Results: elastic constant C44, minimum optical phonon frequency and elastic constant C12 for crystals of space group R-3 that contain oxygen

The table below lists the elastic constant C44, minimum optical phonon frequency and elastic constant C12 of 10 crystals of space group R-3 that contain oxygen, which I calculated with MACE-MPA-0 in MACE.

| crystal | C44 (GPa) | min. optical phonon at Γ (cm⁻¹) | C12 (GPa) |
|---|---|---|---|
| Sc2TeO6 | 35 | 163.50 | 36 |
| BaY2FeO6 | 12 | 49.77 | 82 |
| InAgGe2O6 | 1 | 35.91 | 89 |
| FeNiGe2O6 | 16 | 146.09 | 112 |
| Li2PtOsO6 | 86 | 137.28 | 86 |
| ScFeBi2O6 | 42 | 97.94 | 108 |
| Y6MoO12 | 67 | 98.12 | 108 |
| ScInBi2O6 | 38 | 82.77 | 83 |
| FeNiSi2O6 | 22 | 125.12 | 106 |
| ScGaBi2O6 | 41 | 85.81 | 80 |

The elastic constant C12 ranges from 36 GPa for Sc2TeO6 to 112 GPa for FeNiGe2O6. Set side by side, the elastic constants C12 and minimum optical phonon frequencies of these crystals show no clear pattern. I split the table: the 4 crystals that contain iron average 102 GPa in elastic constant C12, the remaining ones 80 GPa.